Listed here are 7 crystals of space group P-31m and their refractive index, band gap, maximum zone-centre phonon frequency without LO shift and lattice parameter a, each value calculated by VASP with PBE+D3(BJ).

```
crystal  long-wavelength refractive index  band gap (eV)  max. phonon at Γ, no LO shift (cm⁻¹)   a (Å)
BiI3                                 2.61           2.18                                 136.8  7.5102
YI3                                  2.14           2.58                                 189.8  7.4233
SbI3                                 2.76           1.74                                 165.2  7.3727
BiBr3                                2.22           2.59                                 164.9  7.1319
ScI3                                 2.37           1.92                                 252.6  7.1032
AsI3                                 2.92           1.86                                 199.5  7.0594
BiCl3                                1.99           3.05                                 238.3  6.9227
```

Refractive index spans from 1.99 for BiCl3 to 2.92 for AsI3. On the whole, refractive index runs against band gap: the larger the band gap, the lower the refractive index, with exceptions. One exception: the band gap of BiI3 is larger than that of ScI3, 2.18 eV against 1.92 eV, yet its refractive index, 2.61, is higher than 2.37. In the series BiCl3 1.99, BiBr3 2.22, BiI3 2.61, one element moves down its group and refractive index increases at every step. With PBE+D3(BJ), calculated band gaps usually fall below measured values.